**Table of gap between filled and empty levels and change in volume per atom for phosphorus-doped crystals**

We calculated the gap between filled and empty levels and change in volume per atom of 11 phosphorus-doped crystals with r2SCAN. The runs were done in the unnamed code. The table shows the results.

```json
[
  {"crystal": "CaSnO3", "crystal structure": "R-3", "defect": "P-doped, cell of 40 atoms", "gap between filled and empty levels (eV)": 1.2, "change in volume (%)": 3.218},
  {"crystal": "Ga2Ag2TeS3", "crystal structure": "C2", "defect": "P-doped, cell of 32 atoms", "gap between filled and empty levels (eV)": 0.0, "change in volume (%)": -0.053},
  {"crystal": "MgSe", "crystal structure": "R3m", "defect": "P-doped, cell of 24 atoms", "gap between filled and empty levels (eV)": 0.0, "change in volume (%)": -0.134},
  {"crystal": "BaLa2PdO5", "crystal structure": "P4/mbm", "defect": "P-doped, cell of 36 atoms", "gap between filled and empty levels (eV)": 0.4, "change in volume (%)": 3.298},
  {"crystal": "SiGe4", "crystal structure": "R-3m", "defect": "P-doped, cell of 70 atoms", "gap between filled and empty levels (eV)": 0.0, "change in volume (%)": 0.368},
  {"crystal": "RbCa2AsSe", "crystal structure": "I-4m2", "defect": "P-doped, cell of 25 atoms", "gap between filled and empty levels (eV)": 0.0, "change in volume (%)": 0.069},
  {"crystal": "ZrZnN2", "crystal structure": "P3m1", "defect": "P-doped, cell of 36 atoms", "gap between filled and empty levels (eV)": 2.1, "change in volume (%)": 2.683},
  {"crystal": "BeO", "crystal structure": "P4_2/mnm", "defect": "P-doped, cell of 32 atoms", "gap between filled and empty levels (eV)": 1.2, "change in volume (%)": 6.856},
  {"crystal": "LuAsO4", "crystal structure": "I4_1/amd", "defect": "P-doped, cell of 48 atoms", "gap between filled and empty levels (eV)": 4.8, "change in volume (%)": -1.100},
  {"crystal": "GeO2", "crystal structure": "P3_121", "defect": "P-doped, cell of 27 atoms", "gap between filled and empty levels (eV)": 0.0, "change in volume (%)": 0.164},
  {"crystal": "ZnMoO4", "crystal structure": "P2/c", "defect": "P-doped, cell of 48 atoms", "gap between filled and empty levels (eV)": 0.0, "change in volume (%)": 2.794}
]
```

Knowing the gap between filled and empty levels does not help to predict the change in volume per atom in this set. The change in volume per atom ranges from -1.100 % for P-doped LuAsO4 to 6.856 % for P-doped BeO.